We ran PBE+D3(BJ) calculations in VASP 6.6.1 on 19 point defects in crystals that contain vanadium, and the table shows the resulting substitution energy and change in volume per atom.

| crystal | crystal structure | defect | substitution energy (eV) | change in volume (%) |
|---|---|---|---|---|
| VBiS4 | P-6m2 | Sn-doped, cell of 24 atoms | -0.96 | -3.530 |
| VAsO5 | Pmn2_1 | Mo-doped, cell of 28 atoms | -4.02 | -2.422 |
| NbVS4 | P-6m2 | Co-doped, cell of 24 atoms | 1.77 | -1.619 |
| VWSe2S2 | P-6m2 | P-doped, cell of 24 atoms | 1.34 | -1.200 |
| VInP2I2 | P-6m2 | Se-doped, cell of 24 atoms | 0.57 | -1.055 |
| VMoSe2S2 | P3m1 | As-doped, cell of 24 atoms | 1.41 | -1.003 |
| VMoSe4 | P-6m2 | Cr-doped, cell of 24 atoms | 0.74 | -0.953 |
| VSbS4 | P-6m2 | Mo-doped, cell of 24 atoms | 0.13 | -0.857 |
| VMoSeS3 | P3m1 | Sb-doped, cell of 24 atoms | 1.76 | -0.357 |
| VWTe2S2 | P-6m2 | Cr-doped, cell of 24 atoms | 0.48 | -0.033 |
| VMo3S8 | Imm2 | W-doped, cell of 24 atoms | 0.15 | 0.190 |
| VWO4 | P-6m2 | F-doped, cell of 24 atoms | 1.49 | 0.557 |
| TiVS4 | P-3m1 | Ga-doped, −2.4% biaxial strain in the (0001) plane, cell of 24 atoms | 2.61 | 0.766 |
| VW2MoS8 | Pmm2 | Nb-doped, cell of 24 atoms | -0.53 | 0.912 |
| VSeS | P6_3mc | Cl-doped, cell of 24 atoms | -0.31 | 1.758 |
| VWS4 | P-6m2 | Ga-doped, cell of 24 atoms | 3.65 | 2.296 |
| VMoS4 | P-6m2 | Sc-doped, cell of 24 atoms | -0.10 | 2.753 |
| ScVTe2Se2 | P-6m2 | Bi-doped, cell of 24 atoms | 1.54 | 2.909 |
| VS2 | CdI2 type | Te-doped, cell of 27 atoms | 1.02 | 3.081 |

Looking at the substitution energy, the values span from -4.02 eV for Mo-doped VAsO5 to 3.65 eV for Ga-doped VWS4. In this table the change in volume per atom and the substitution energy show no clear relation to each other. All defects here are neutral, and the energies are given for atoms exchanged with the pure elements.